## A table of films that contain sulfur with their ionisation energy, surface energy, maximum atomic spin moment and electron affinity

For 9 films that contain sulfur, the ionisation energy, surface energy, maximum atomic spin moment and electron affinity given below were calculated with PBEsol using VASP.

```
crystal	crystal structure	film	ionisation energy (eV)	surface energy (J/m²)	max. spin moment of an atom (μB)	electron affinity (eV)
MnHgSeS(11-20)	P3m1	6.2 Å	4.914	0.333	4.24	4.7
RbFeS2(001)	C2/c	4.8 Å	4.470	0.569	2.33	4.4
NaCrS2(11-20)	P-3m1	7.0 Å	4.103	0.885	2.90	4.0
CaFeSO(11-20)	P6_3mc	3.7 Å	3.992	0.743	3.26	3.6
NaGdSeS(11-20)	R3m	6.1 Å	4.357	0.886	6.77	3.6
KMnCuS2(100)	I-4m2	7.8 Å	3.554	0.525	4.14	3.3
NaPrS2(11-20)	R-3m	6.1 Å	3.204	0.853	2.04	3.2
KGdS2(11-20)	R-3m	8.1 Å	4.539	0.707	6.78	2.9
RbGdS2(11-20)	R-3m	4.1 Å	4.966	0.516	6.80	2.8
```

A higher ionisation energy tends to go with a larger maximum atomic spin moment in this table. The tendency does not hold for RbFeS2(001) and KMnCuS2(100). Although RbFeS2(001) has the higher ionisation energy, 4.470 eV compared with 3.554 eV, its maximum atomic spin moment of 2.33 μB is smaller than the 4.14 μB of KMnCuS2(100). Among these crystals, NaPrS2(11-20) has the smallest maximum atomic spin moment, 2.04 μB, while that of RbGdS2(11-20) is largest, 6.80 μB. The 3 crystals that contain gadolinium have a mean maximum atomic spin moment of 6.78 μB, the others one of 3.15 μB.